I computed the density of states near the Fermi level, maximum shift of a host atom and defect formation energy of 9 point defects in crystals that contain oxygen at the r2SCAN level with the unnamed plane-wave code, and the table below summarizes the values.

```
crystal     crystal structure                                               defect  DOS within 0.4 eV of the Fermi level (states/eV per atom)  max. shift of a host atom (Å)  defect formation energy (eV)
TiIrO4                   Cmmm  O vacancy (next to 2 Ir and 1 Ti), cell of 23 atoms                                                      0.410                            0.1                          3.88
NaTiWO4                     –                  Na vacancy, sheet, cell of 27 atoms                                                      0.284                            0.1                          0.34
Ba2YCu3O8              P4/mmm            O vacancy (site 3 of 3), cell of 27 atoms                                                      0.313                            0.2                         -0.09
Mg2BiO4                spinel                         Bi vacancy, cell of 27 atoms                                                      0.308                            0.2                          7.39
ZnCuO2                   P3m1            O vacancy (site 1 of 6), cell of 47 atoms                                                      0.570                            0.5                          1.69
Ti2NbWO8                   Cm                     F interstitial, cell of 37 atoms                                                      0.108                            0.5                         -1.71
AuO                      C2/c           Au vacancy (next to 4 O), cell of 31 atoms                                                      0.295                            0.5                          1.64
LaInO                  P4/nmm                  In-on-La antisite, cell of 24 atoms                                                      0.358                            0.6                          4.32
Ba3Ti2TaO9             P4/mmm                     O interstitial, cell of 31 atoms                                                      0.000                            2.1                         -0.17
```

The defect formation energy and the density of states near the Fermi level mostly rise together in this table: a higher defect formation energy usually goes with a higher density of states near the Fermi level. For the Bi vacancy in Mg2BiO4 and the O vacancy in ZnCuO2, the trend is reversed: the Bi vacancy in Mg2BiO4 has the higher defect formation energy of the two (7.39 eV and 1.69 eV), but the density of states near the Fermi level of the Bi vacancy in Mg2BiO4 (0.308 states/eV per atom) is lower than that of the O vacancy in ZnCuO2 (0.570 states/eV per atom).